The gap between filled and empty levels and defect formation energy of the 14 point defects in crystals that contain aluminium in the following table are calculated values, obtained with r2SCAN as implemented in GPAW 26.7.0.

| crystal | crystal structure | defect | gap between filled and empty levels (eV) | defect formation energy (eV) |
|---|---|---|---|---|
| GaAlAs2 | P3m1 | Ga-on-As antisite (site 6 of 8), cell of 48 atoms | 0.000 | 2.71 |
| Al2Ru | I4/mmm | H interstitial, cell of 28 atoms | 0.000 | 1.08 |
| Al7GaSb4As4 | Cm | As vacancy (site 2 of 4), cell of 31 atoms | 0.000 | 3.80 |
| YScAlN3 | Cm | Y vacancy (site 2 of 2), cell of 23 atoms | 0.000 | 8.58 |
| AlInAs2 | Cm | In vacancy (site 2 of 3), cell of 23 atoms | 0.000 | 3.82 |
| AlGa2SbAs2 | Imm2 | Al vacancy, cell of 29 atoms | 0.000 | 2.85 |
| AlGaInAs3 | P3m1 | As-on-In antisite, cell of 24 atoms | 0.069 | 1.91 |
| AlIn2N3 | P3m1 | In vacancy (site 1 of 2), cell of 23 atoms | 0.098 | 6.40 |
| Al3Ga5As8 | Cm | As-on-Ga antisite (site 1 of 5), cell of 32 atoms | 0.124 | 2.26 |
| Al3As2P | I-4m2 | P-on-Al antisite (next to 4 As), cell of 30 atoms | 0.351 | 3.24 |
| Al6As3PN2 | P31m | P-on-N antisite, cell of 36 atoms | 0.400 | 0.51 |
| Al5AsP4 | I-4 | Al-on-As antisite, cell of 40 atoms | 0.508 | 4.39 |
| Al2GaSb3 | P3m1 | Ga-on-Al antisite (site 2 of 2), cell of 24 atoms | 0.851 | 0.08 |
| ScAlCu2O4 | P-3m1 | O vacancy (next to 3 Al and 1 Cu), cell of 31 atoms | 2.076 | 5.74 |

No consistent pattern links the gap between filled and empty levels to the defect formation energy among the crystals listed. Taken separately, the 3 crystals that contain nitrogen average 5.16 eV in defect formation energy, and the rest average 2.90 eV. Of all the crystals in the table, the Y vacancy in YScAlN3 shows the highest defect formation energy (8.58 eV) and the Ga-on-Al antisite in Al2GaSb3 the lowest (0.08 eV). Defect energies are for neutral defects, with the atoms added or removed exchanged with the pure elements.